## Formation energy, density and volume per atom across a set of crystals that contain indium

The values in this table were calculated, not taken from elsewhere: formation energy, density and volume per atom for 7 crystals that contain indium, from PBE runs in VASP 6.6.1.

```
crystal            formation energy (eV/atom)  density (g/cm³)  volume per atom (Å³)
VZn2InAs4 (I-4)                         -0.07              5.1                 24.41
Ga2In3SbN6 (P3m1)                        0.14              6.3                 15.12
GaIn5AsN5 (Cm)                           0.09              6.4                 17.15
InAgTeS (P1)                            -0.33              5.3                 29.85
AlInS3 (R-3)                            -0.76              3.9                 20.09
AlGa2InAs2N2 (Pc)                       -0.23              5.3                 18.05
AlIn3SbN3 (Pmm2)                         0.09              6.0                 18.55
```

Crystals with a higher density mostly had a higher formation energy as well. This did not hold for InAgTeS compared with VZn2InAs4. With a higher density of 5.3 g/cm³ against 5.1 g/cm³, InAgTeS still had a lower formation energy, -0.33 eV/atom against -0.07 eV/atom. The lowest density belonged to AlInS3 (3.9 g/cm³) and the highest density to GaIn5AsN5 (6.4 g/cm³). Taking only the 4 crystals that contain nitrogen, I got a mean density of 6.0 g/cm³. The others gave a mean of 4.8 g/cm³.